### Crystals that contain arsenic compared by Young's modulus, bulk modulus and minimum optical phonon frequency

The table below lists the Young's modulus, bulk modulus and minimum optical phonon frequency of 16 crystals that contain arsenic, all calculated with PET-MAD-S 1.6 in UPET.

\begin{tabular}{lrrr}
\hline
crystal & Young's modulus (GPa) & bulk modulus (GPa) & min. optical phonon at Γ (cm⁻¹) \\
\hline
YSc2As3 (P4/mmm) & 145.7 & 85 & 56 \\
Al2Ga4AsP5 (Pmm2) & 117.1 & 76 & 63 \\
AlGaAsN (Pc) & 112.9 & 87 & 70 \\
Sc2AlGaAs4 (P4/mmm) & 105.2 & 82 & -40 \\
Ga3In3As2N4 (P3m1) & 104.4 & 104 & 35 \\
CaCuAs (P-62m) & 100.2 & 64 & 83 \\
Zn2Sn2AsP3 (C2) & 93.2 & 64 & 82 \\
MgAl2As2 (R-3m) & 87.6 & 66 & 84 \\
Al2In4As3N3 (P3m1) & 82.3 & 88 & 30 \\
AlIn3Sb3As (Pmmm) & 69.5 & 56 & 31 \\
Cd3AsP (Cmme) & 53.7 & 57 & -59 \\
CuAsS2 (Pnma) & 52.5 & 34 & 30 \\
BaAsH (R3m) & 49.0 & 33 & 100 \\
Ga5SbAs6 (P31m) & 36.9 & 54 & 47 \\
ScAlAs2 (P-4m2) & 32.8 & 63 & 72 \\
RbKAs2F12 (P-1) & 28.5 & 20 & 48 \\
\hline
\end{tabular}

There is no evident pattern connecting the minimum optical phonon frequency with the bulk modulus among these crystals. The highest minimum optical phonon frequency belongs to BaAsH (100 cm⁻¹), while Cd3AsP has the lowest (−59 cm⁻¹). If any phonon frequency in the table is negative, the structure has an imaginary mode. That is enough to say that the crystal is not stable in this form. Calculations of this kind do not show whether all of these crystals can actually be made, and some of them exist only on paper.